**Overview of the calculated longitudinal speed of sound, volume per atom and transverse speed of sound of crystals that contain manganese**

Calculations with PET-OMat-S+D3(BJ), carried out in UPET, provided the longitudinal speed of sound, volume per atom and transverse speed of sound of the 14 crystals that contain manganese given in the table.

| crystal | structure | longitudinal speed of sound (km/s) | volume per atom (Å³) | transverse speed of sound (km/s) |
|---|---|---|---|---|
| Cs2MnH3F3 | Fmm2 | 2.495 | 19.46 | 1.2 |
| KMnF3 | cubic perovskite | 5.615 | 15.20 | 3.0 |
| MgMnSe2 | Cm | 4.199 | 25.22 | 1.8 |
| K2MgMnF6 | C2/m | 5.380 | 14.07 | 2.9 |
| RbKMn2F6 | Fm-3m | 5.234 | 15.46 | 2.8 |
| MnCdTe2 | Cm | 3.197 | 32.49 | 1.4 |
| MgMnTe2 | Pmn2_1 | 3.494 | 31.81 | 1.5 |
| Mn3HgSeS3 | Pm | 3.967 | 23.18 | 1.7 |
| MnZnTe2 | Cm | 3.350 | 29.39 | 1.5 |
| Li2MnF6 | P4_2/mnm | 5.514 | 10.40 | 3.1 |
| Ca2Ti2MnO8 | C2/m | 7.263 | 12.11 | 3.7 |
| Ca2TiMn2O8 | C2/m | 7.307 | 11.99 | 3.8 |
| RbMnF3 | cubic perovskite | 4.943 | 15.72 | 2.7 |
| MnHgTe2 | Cm | 2.885 | 32.44 | 1.3 |

- The highest transverse speed of sound in the table is found for Ca2TiMn2O8, at 3.8 km/s, and the lowest for Cs2MnH3F3, at 1.2 km/s.
- Where the longitudinal speed of sound is higher, the transverse speed of sound is mostly higher too.
- Counter to this tendency, the transverse speed of sound of KMnF3 (3.0 km/s) is lower than that of Li2MnF6 (3.1 km/s), even though the longitudinal speed of sound of KMnF3 is higher (5.615 km/s vs 5.514 km/s).
- The 4 crystals that contain tellurium have a mean transverse speed of sound of 1.4 km/s, whereas the mean for the remaining crystals is 2.7 km/s.